For 8 crystals of three elements, the maximum zone-centre phonon frequency without LO shift and minimum optical phonon frequency have been calculated with PBE, using the unnamed plane-wave code. The results are collected in the table below.

```
crystal            max. phonon at Γ, no LO shift (cm⁻¹)  min. optical phonon at Γ (cm⁻¹)
ZnNi2Ge (Heusler)                                204.57                              135
CrAgTe2 (R3m)                                    217.82                               52
Cu3PtSn4 (P2/m)                                  225.52                               41
LaAl3Ag (I4mm)                                   323.09                               89
GeSn2C (R3m)                                     501.78                               56
InCuO (Pma2)                                     589.93                              -30
NbWO5 (I4mm)                                     931.86                               39
TiWO5 (I4mm)                                     999.04                             -178
```

In general, the higher the minimum optical phonon frequency, the lower the maximum zone-centre phonon frequency without LO shift, with some exceptions. LaAl3Ag and CrAgTe2 form an exception: the higher minimum optical phonon frequency belongs to LaAl3Ag (89 cm⁻¹, compared with 52 cm⁻¹), whereas its maximum zone-centre phonon frequency without LO shift (323.09 cm⁻¹) is higher than that of CrAgTe2 (217.82 cm⁻¹). A distinction can be drawn between the 3 crystals that contain oxygen, with a mean maximum zone-centre phonon frequency without LO shift of 840.28 cm⁻¹, and the rest, with 294.56 cm⁻¹. At the upper end of the range, TiWO5 reaches a maximum zone-centre phonon frequency without LO shift of 999.04 cm⁻¹. At the lower end stands ZnNi2Ge, with 204.57 cm⁻¹.

As is customary, imaginary phonon frequencies are reported in the table as negative numbers. Their occurrence indicates that this form of the structure is not stable.